Results for crystals that contain niobium: density, density of states near the Fermi level and mean nearest-neighbour distance

The table lists the density, density of states near the Fermi level and mean nearest-neighbour distance of 9 crystals that contain niobium, calculated with SCAN in VASP. Mean atomic mass is determined by the formula and was not calculated.

\begin{tabular}{lrrrrr}
\hline
crystal & structure & density (g/cm³) & DOS within 0.2 eV of the Fermi level (states/eV per atom) & mean atomic mass (u) & mean nearest-neighbour distance (Å) \\
\hline
NbW & Cmmm & 13.92 & 0.61 & 138.4 & 2.770 \\
TiNbGa2 & Pmmm & 7.36 & 0.44 & 70.1 & 2.781 \\
NbC & NiAs type & 7.66 & 0.44 & 52.5 & 2.250 \\
NbSi2 & I4/mmm & 5.61 & 0.29 & 49.7 & 2.685 \\
NbNi3 & P6\_3/mmc & 9.40 & 0.52 & 67.2 & 2.486 \\
NbIr3 & P6\_3/mmc & 19.41 & 0.29 & 167.4 & 2.695 \\
NbB2 & P6/mmm & 6.90 & 0.33 & 38.2 & 2.004 \\
Hf2TiNb2C5 & I4mm & 9.46 & 0.26 & 65.1 & 2.206 \\
NbCu & WC type & 8.65 & 0.76 & 78.2 & 2.736 \\
\hline
\end{tabular}

NbIr3 shows the highest density of the set, 19.41 g/cm³, and NbSi2 the lowest, 5.61 g/cm³. A higher density generally goes with a higher mean atomic mass.

Hf2TiNb2C5 and TiNbGa2 depart from this. Hf2TiNb2C5 has the higher density (9.46 g/cm³ against 7.36 g/cm³), yet its mean atomic mass is lower (65.1 u against 70.1 u). The lower density of TiNbGa2 follows from the room its atoms occupy, 15.80 Å³ per atom against 11.42 Å³ for Hf2TiNb2C5. This outweighs their greater mass, since density is mean atomic mass divided by volume per atom.